Calculated mean nearest-neighbour distance, formation energy and density of crystals that contain ruthenium

The table lists the mean nearest-neighbour distance, formation energy and density of 18 crystals that contain ruthenium, calculated with r2SCAN in VASP 6.6.1.

```
crystal,structure,mean nearest-neighbour distance (Å),formation energy (eV/atom),density (g/cm³)
Ga2Ru,Fddd,2.558,-0.4434,9.50
ZrPtRuSi2,I-4m2,2.481,-0.9252,9.46
Ir2RuWO8,Cmm2,1.952,-1.3336,10.09
RuW,P4/mmm,2.741,0.0890,15.98
TiNb2Ru3,P4/mmm,2.695,-0.4452,9.70
RuMo,P-3m1,2.681,0.2039,11.09
NiRu2,P-3m1,2.602,0.1752,11.33
ZrRu2,P6_3/mmc,2.690,-0.4119,9.91
CoNi4Pt2RuSi8,Cm,2.316,-0.5351,8.08
BaSrRu2O6,P4/mmm,2.145,-2.0641,6.89
CuRuSi2,P4/mmm,2.529,-0.0928,7.23
RuGe2,I4/mcm,2.548,-0.0906,8.78
IrRu,C2/m,2.667,-0.0369,17.49
HfTaRu4Si4,P4/mmm,2.459,-0.5717,9.66
Ca2ZrRuO6,P4/mmm,2.137,-2.6929,4.75
RuB2,P6_3/mmc,1.962,-0.2940,7.64
Ta2CuRu,P4/mmm,2.707,-0.0722,14.28
CoIrRuW,Pmmm,2.643,-0.0901,16.59
```

The highest formation energy belongs to RuMo, at 0.2039 eV/atom. The lowest formation energy belongs to Ca2ZrRuO6, at -2.6929 eV/atom. There is a general trend in the table. When the mean nearest-neighbour distance is larger, the formation energy is in most cases higher as well. The trend does not hold for ZrPtRuSi2 and RuB2. Although ZrPtRuSi2 has the larger mean nearest-neighbour distance, 2.481 Å compared with 1.962 Å, its formation energy of -0.9252 eV/atom is lower than that of RuB2, -0.2940 eV/atom. If we take only the 3 crystals that contain oxygen, the mean formation energy is -2.0302 eV/atom. The crystals outside this group give a mean of -0.2361 eV/atom.